# Films that contain cadmium: electron affinity, minimum direct gap and ionisation energy

Here we collect calculated electron affinity, minimum direct gap and ionisation energy for 9 films that contain cadmium. The calculations used PBE+D3(BJ) and were run in SIESTA. All structures used here were first relaxed with PBE.

| crystal | crystal structure | film | electron affinity (eV) | minimum direct gap (eV) | ionisation energy (eV) |
|---|---|---|---|---|---|
| CdSO4(100) | Pmn2_1 | 13.1 Å | 4.6 | 3.034 | 7.33 |
| Zn3CdS4(11-20) | P3m1 | 5.9 Å | 3.3 | 2.661 | 6.01 |
| Zn4CdTeS4(11-20) | R3m | 4.0 Å | 3.1 | 2.907 | 5.99 |
| Cd5Se2S3(11-20) | R3m | 4.3 Å | 3.6 | 2.272 | 5.82 |
| BeCdTeSe(11-20) | P3m1 | 8.3 Å | 3.7 | 2.007 | 5.67 |
| ZnCd2Se3(100) | I-4m2 | 6.4 Å | 4.0 | 1.696 | 5.65 |
| ZnCdTe2(11-20) | P3m1 | 4.5 Å | 2.8 | 2.729 | 5.54 |
| ZnCd2Te3(100) | I-4m2 | 6.8 Å | 3.5 | 1.672 | 5.21 |
| Mg2ZnCdO4(11-20) | R3m | 6.2 Å | 3.9 | 1.235 | 5.10 |

The ionisation energy and the minimum direct gap tend to go together in this table: a higher ionisation energy usually comes with a larger minimum direct gap. The trend does not hold for Cd5Se2S3(11-20) and ZnCdTe2(11-20). The ionisation energy is 5.82 eV for Cd5Se2S3(11-20) and 5.54 eV for ZnCdTe2(11-20), while the minimum direct gap is 2.272 eV and 2.729 eV respectively, so the minimum direct gap of Cd5Se2S3(11-20) is smaller.